Each row of the table below is one of 6 films that contain silver. The columns give the ionisation energy and mean nearest-neighbour distance, which we calculated with WC in SIESTA 5.4.2.

| crystal | crystal structure | film | ionisation energy (eV) | mean nearest-neighbour distance (Å) |
|---|---|---|---|---|
| AgInTe2(11-20) | R3m | 7.0 Å | 4.9 | 2.75 |
| LiAgF2(100) | Pmn2_1 | 9.4 Å | 5.9 | 1.96 |
| LiAg2Br3(010) | Cmmm | 8.4 Å | 5.0 | 2.77 |
| BaAgAs(11-20) | P6_3/mmc | 11.4 Å | 3.2 | 2.83 |
| Cd2Ag3BiO6(010) | C2/m | 5.1 Å | 5.2 | 2.09 |
| Ag2O(111) | Pn-3m | 10.9 Å | 5.1 | 2.06 |

- The highest ionisation energy in the table belonged to LiAgF2(100), with 5.9 eV, and the lowest to BaAgAs(11-20), with 3.2 eV.
- The mean nearest-neighbour distance and the ionisation energy tended to move in opposite directions. Crystals whose mean nearest-neighbour distance was larger mostly had an ionisation energy that was lower.
- The trend breaks for LiAg2Br3(010) and AgInTe2(11-20). Although the mean nearest-neighbour distance of LiAg2Br3(010) is larger (2.77 Å, compared with 2.75 Å for AgInTe2(11-20)), the ionisation energy of LiAg2Br3(010) is higher (5.0 eV, compared with 4.9 eV).